For this table we took 7 crystals that contain germanium and ran RPBE calculations in VASP to get their densities. Mean atomic mass was taken straight from the formula rather than from the calculations.

```
crystal             mean atomic mass (u)  density (g/cm³)
Os3Ge (Cu3Au type)                 160.8             18.1
WGe (rock salt)                    128.2             12.2
HfGe (CsCl type)                   125.6             10.8
Zr3Ge (Fm-3m)                       86.6              6.9
CaPd2Ge2 (I4/mmm)                   79.6              6.6
GaGe (zinc blende)                  71.2              4.7
ScGe (Cmcm)                         58.8              4.9
```

As a tendency rather than a strict rule, the crystals with the higher densities also had the higher mean atomic masses. One exception was ScGe against GaGe. ScGe had the higher density (4.9 g/cm³ against 4.7 g/cm³), yet its mean atomic mass was lower, 58.8 u against 71.2 u. We saw that GaGe was less dense than ScGe despite its heavier atoms. They simply took up more room, at 25.3 Å³ per atom versus 19.9 Å³. Looking down the density column, Os3Ge came out on top with 18.1 g/cm³, while GaGe was at the other end with 4.7 g/cm³.